# Calculated mean nearest-neighbour distance and layer spacing of sheets that contain tellurium

The table lists the mean nearest-neighbour distance and layer spacing of 9 sheets that contain tellurium, calculated with rVV10 in VASP.

\begin{tabular}{lrrr}
\hline
crystal & form & mean nearest-neighbour distance (Å) & layer spacing (Å) \\
\hline
GeBi2Te4 & 2 layers & 3.0757 & 14.28 \\
SnSb2Te4 & 2 layers & 3.1244 & 14.08 \\
GeBi2Te2S2 & 2 layers & 2.8935 & 13.57 \\
GeSb2Te2S2 & 2 layers & 2.8425 & 13.50 \\
WTe2 & 3 layers & 2.7738 & 7.16 \\
MoTe2 & 4 layers & 2.7697 & 7.15 \\
WTeSe & 3 layers & 2.6516 & 6.90 \\
MoTeSe & 4 layers & 2.6468 & 6.85 \\
SiTe2 & 2 layers & 2.5641 & 6.81 \\
\hline
\end{tabular}

Ordered by mean nearest-neighbour distance, the crystals fall roughly into the same order of layer spacing. One departure from this trend concerns SnSb2Te4 and GeBi2Te4. Although the mean nearest-neighbour distance of SnSb2Te4 is larger (3.1244 Å versus 3.0757 Å), its layer spacing is smaller (14.08 Å versus 14.28 Å). The layer spacing ranges from 6.81 Å for SiTe2 to 14.28 Å for GeBi2Te4.